**Maximum shift of a host atom, outward shift of the neighbours and defect formation energy of point defects in crystals that contain indium**

The table lists the maximum shift of a host atom, outward shift of the neighbours and defect formation energy of 20 point defects in crystals that contain indium, calculated with PET-OMAD-S in UPET.

| crystal | crystal structure | defect | max. shift of a host atom (Å) | mean outward shift of neighbours (Å) | defect formation energy (eV) |
|---|---|---|---|---|---|
| Hf2InN | P6_3/mmc | Hf-on-In antisite, cell of 32 atoms | 0.05 | 0.008 | 0.538 |
| AlIn5As2P4 | P3m1 | Al-on-In antisite (site 4 of 5), cell of 36 atoms | 0.15 | −0.141 | −0.618 |
| Ga3InAs4 | Amm2 | Ga vacancy (site 2 of 2), cell of 31 atoms | 0.30 | −0.250 | 3.044 |
| GaIn2Sb3 | P3m1 | In vacancy (site 2 of 2), cell of 23 atoms | 0.51 | −0.485 | 2.147 |
| In2CdSnO4 | Pmm2 | Sn-on-Cd antisite, cell of 32 atoms | 0.33 | −0.201 | −0.033 |
| GaIn3Sb3P | Amm2 | Ga vacancy, cell of 31 atoms | 0.56 | −0.467 | 1.823 |
| AlInO3 | R32 | Al-on-In antisite, cell of 40 atoms | 0.24 | −0.172 | −3.423 |
| AlGaIn2P4 | P3m1 | Al-on-In antisite (site 1 of 2), cell of 32 atoms | 0.14 | −0.128 | −0.803 |
| Sc3In2N5 | C2/m | N vacancy (next to 4 In and 2 Sc), cell of 29 atoms | 0.09 | −0.016 | 1.715 |
| GaInAs2 | R3m | Ga vacancy, cell of 27 atoms | 2.25 | −0.597 | 2.251 |
| GaInAsP | R3m | P vacancy, cell of 27 atoms | 0.41 | −0.204 | 2.048 |
| Li2In2Ag | R3m | Li vacancy (8-fold site), cell of 34 atoms | 0.53 | −0.262 | 0.565 |
| Al2GaInN4 | Pm | Ga-on-Al antisite (site 1 of 2), cell of 32 atoms | 0.05 | 0.046 | 1.800 |
| In4CuAg | I422 | Ag vacancy, cell of 23 atoms | 0.14 | −0.107 | 0.376 |
| In2PN | P3m1 | N vacancy, cell of 35 atoms | 0.62 | 0.041 | 0.505 |
| In3SbAs2 | I-4m2 | As vacancy, cell of 29 atoms | 0.47 | −0.345 | 2.291 |
| MgIn2 | C2/m | Mg-on-In antisite, cell of 27 atoms | 0.20 | −0.019 | 0.023 |
| InP | rock salt | In-on-P antisite, cell of 32 atoms | 0.18 | 0.176 | 0.558 |
| In3Au2Sn | R3m | Au vacancy (next to 7 In and 1 Sn), cell of 23 atoms | 0.23 | −0.150 | 1.073 |
| Nb6InSn | Pm-3 | Sn-on-In antisite, cell of 32 atoms | 0.01 | −0.007 | −0.856 |

At 2.25 Å, the maximum shift of a host atom of the Ga vacancy in GaInAs2 is the largest in the table. The smallest is that of the Sn-on-In antisite in Nb6InSn, at 0.01 Å. Where the outward shift of the neighbours is larger, the maximum shift of a host atom is mostly smaller. The tendency does not hold for the N vacancy in In2PN and the Al-on-In antisite in AlInO3. Although the outward shift of the neighbours of the N vacancy in In2PN, 0.041 Å, is larger than that of the Al-on-In antisite in AlInO3, −0.172 Å, its maximum shift of a host atom of 0.62 Å is larger than the 0.24 Å of the Al-on-In antisite in AlInO3. Splitting the table gives a mean maximum shift of a host atom of 0.72 Å for the 5 crystals that contain arsenic and 0.26 Å for all others.

The defects are in the neutral charge state, and their energies are given for exchange of atoms with the pure elements.